**Crystals that contain silver, bulk modulus, Young's modulus and maximum zone-centre phonon frequency without LO shift**

I calculated the bulk modulus, Young's modulus and maximum zone-centre phonon frequency without LO shift of 11 crystals that contain silver with PBEsol in GPAW, and the table below lists the results.

```
crystal      structure  bulk modulus (GPa)  Young's modulus (GPa)  max. phonon at Γ, no LO shift (cm⁻¹)
AgMo              Cmmm                 195                    157                                211.42
InAgO2            R-3m                 125                     88                                601.19
AgBiO2            R-3m                  98                     52                                549.03
AgBr         rock salt                  52                     29                                 87.70
In3AgAs2Te2      P-4m2                  51                     50                                209.19
Li2AgSn        Heusler                  48                     50                                355.78
CaLiAlAg         F-43m                  47                     37                                313.99
CuAgBr2           P3m1                  43                     19                                175.19
NaAgCl2         P4/mmm                  42                     36                                215.68
KAgCl2          P4/mmm                  33                     31                                253.23
NaAg3I4          P-43m                  26                     11                                159.97
```

The highest maximum zone-centre phonon frequency without LO shift here belongs to InAgO2, at 601.19 cm⁻¹. At the other end is AgBr, with 87.70 cm⁻¹. Where the Young's modulus is higher, the maximum zone-centre phonon frequency without LO shift tends to be higher too, with some exceptions. Compare AgMo with Li2AgSn: the first has the higher Young's modulus (157 GPa against 50 GPa) and still the lower maximum zone-centre phonon frequency without LO shift (211.42 cm⁻¹ against 355.78 cm⁻¹).